For a first look at crystals of four elements, the table shows the minimum direct gaps of 12 of them, as calculated with r2SCAN in VASP 6.6.1. A different method, PBEsol, was used earlier to relax the crystal structures. The mean atomic mass only depends on which atoms are in the formula, so it is not part of the calculated results.

```
crystal             minimum direct gap (eV)  mean atomic mass (u)
CdSnSeS (R3m)                           1.4                    86
BaSrHf2O6 (Pmm2)                        4.5                    68
Ti2SnPb3O9 (Cmm2)                       2.7                    65
YAlIn2N4 (I4/mmm)                       1.2                    50
HfGe2SnO8 (I-4)                         3.1                    48
ZnGa4CdO8 (F-43m)                       2.7                    42
LaYSc2O6 (I-42m)                        3.8                    41
Y2AlGaN4 (Cm)                           1.8                    41
KYZr2O6 (P4/mmm)                        3.6                    41
ScGa2InO6 (P-3m1)                       2.9                    40
SrZrCo2O6 (P4/mmm)                      0.2                    39
KAgB2H8 (P3m1)                          3.5                    15
```

Of all the crystals in the table, BaSrHf2O6 has the largest minimum direct gap, 4.5 eV, and SrZrCo2O6 has the smallest, 0.2 eV. If you compare the minimum direct gap with the mean atomic mass, no clear pattern shows up in this table.